Listed below are 6 crystals of space group Pmn2_1 together with their density, bulk modulus and longitudinal speed of sound. Each value is the result of a PET-OMat-S calculation performed in UPET.

```
crystal     density (g/cm³)  bulk modulus (GPa)  longitudinal speed of sound (km/s)
MgAu2SiS4             5.087                  12                                2.12
Sr2Ca2GeSn            3.724                  29                                3.83
MgAg2SiS4             3.726                  55                                4.62
MgCu2SiS4             3.367                  74                                5.82
Cd3WN4                7.558                 110                                4.59
TiWN                 11.162                 259                                6.19
```

In general, the bulk modulus is higher where the longitudinal speed of sound is higher, with some exceptions. Not every pair follows the trend, however. MgAg2SiS4 has a higher longitudinal speed of sound than Cd3WN4, with 4.62 km/s compared with 4.59 km/s, but its bulk modulus of 55 GPa is lower than the 110 GPa of Cd3WN4. Of the crystals in the table, TiWN has the highest longitudinal speed of sound at 6.19 km/s, and MgAu2SiS4 the lowest at 2.12 km/s. The longitudinal speed of sound decreases monotonically in the series MgCu2SiS4 5.82 km/s, MgAg2SiS4 4.62 km/s, MgAu2SiS4 2.12 km/s, where only one element varies, down a group of the periodic table.